This page collects calculated values of gap between filled and empty levels and defect formation energy for 10 point defects in crystals that contain hafnium. All calculations were carried out in SIESTA 5.4.2 with PBE.

| crystal | crystal structure | defect | gap between filled and empty levels (eV) | defect formation energy (eV) |
|---|---|---|---|---|
| ZrHfSi2O8 | I-4 | Hf-on-Si antisite (site 1 of 2), cell of 24 atoms | 4.22 | -1.492 |
| HfGe2SnO8 | C222 | Sn-on-Ge antisite, cell of 36 atoms | 1.84 | 0.147 |
| Hf3TiSe8 | – | Ti-on-Hf antisite, sheet, cell of 36 atoms | 0.21 | 0.699 |
| HfSn3S8 | R-3m | S vacancy (next to 3 Sn), cell of 23 atoms | 0.38 | 1.056 |
| Zr2HfTiO8 | Pm | Ti-on-Zr antisite (4-fold site), cell of 24 atoms | 2.60 | 1.171 |
| Hf5GeN8 | I-4 | N vacancy (next to 1 Ge and 2 Hf), cell of 27 atoms | 0.32 | 3.000 |
| HfSiO4 | Cmmm | O vacancy (next to 2 Si), cell of 23 atoms | 0.29 | 5.232 |
| HfSnO4 | Cmmm | Sn-on-Hf antisite, cell of 24 atoms | 1.75 | 6.241 |
| HfTiS4 | – | Ti vacancy, sheet, cell of 35 atoms | 0.00 | 7.698 |
| ZrHf2Si4SnO16 | Immm | Si vacancy (site 2 of 2), cell of 23 atoms | 0.00 | 11.515 |

The defect formation energies range from -1.492 eV for the Hf-on-Si antisite in ZrHfSi2O8 to 11.515 eV for the Si vacancy in ZrHf2Si4SnO16. Taken as a whole, the entries with a larger gap between filled and empty levels show a lower defect formation energy in most cases. One departure concerns the Sn-on-Hf antisite in HfSnO4 and the Ti-on-Hf antisite in Hf3TiSe8. The gap between filled and empty levels is 1.75 eV for the Sn-on-Hf antisite in HfSnO4 and 0.21 eV for the Ti-on-Hf antisite in Hf3TiSe8, while the defect formation energy is 6.241 eV and 0.699 eV respectively, so the defect formation energy of the Sn-on-Hf antisite in HfSnO4 is higher despite the larger gap between filled and empty levels. The defect energies are for neutral defects, with atoms exchanged with the pure elements.